## Crystals that contain silicon and their calculated density, band gap, volume per atom and effective hole mass

We computed the density, band gap, volume per atom and effective hole mass of 12 crystals that contain silicon with r2SCAN+rVV10 in VASP. The values are listed below.

| crystal | structure | density (g/cm³) | band gap (eV) | volume per atom (Å³) | hole mass (mₑ) |
|---|---|---|---|---|---|
| SiGe3 | P-4m2 | 4.64 | 0.56 | 21.993 | 0.115 |
| Si11Ge3 | Imm2 | 3.04 | 0.63 | 20.554 | 0.199 |
| Si7Sn | I-42m | 3.04 | 0.60 | 21.556 | 0.203 |
| Si5Sn | P2_1/m | 3.24 | 0.34 | 22.139 | 0.241 |
| Mg2SiGeAs4 | I-4 | 3.91 | 1.42 | 23.822 | 0.247 |
| SiSnC2 | P-4m2 | 5.51 | 1.37 | 12.880 | 0.364 |
| SiSe2 | CdI2 type | 4.75 | 0.70 | 21.689 | 0.367 |
| AlSiSe | R-3m | 3.17 | 1.38 | 23.387 | 0.407 |
| ZnSiN2 | R3m | 4.84 | 1.13 | 10.420 | 0.677 |
| Si3N4 | P6_3/m | 3.21 | 4.96 | 10.366 | 1.002 |
| SiSe2 | Ibam | 3.69 | 2.00 | 27.924 | 1.276 |
| SnSiO4 | Cmmm | 5.94 | 3.03 | 9.816 | 1.347 |

The largest effective hole mass in the table belongs to SnSiO4, with 1.347 mₑ, and the smallest effective hole mass to SiGe3, with 0.115 mₑ. In most cases, a larger band gap goes together with a larger effective hole mass.

A comparison of Mg2SiGeAs4 with ZnSiN2 runs against this tendency: Mg2SiGeAs4 has a larger band gap (1.42 eV against 1.13 eV), and yet its effective hole mass, 0.247 mₑ, is smaller than the 0.677 mₑ of ZnSiN2. The comparison of Si11Ge3 with Si5Sn gives a further counterexample. The band gap is larger for Si11Ge3 (0.63 eV) than for Si5Sn (0.34 eV), while the effective hole mass is smaller for Si11Ge3 (0.199 mₑ) than for Si5Sn (0.241 mₑ).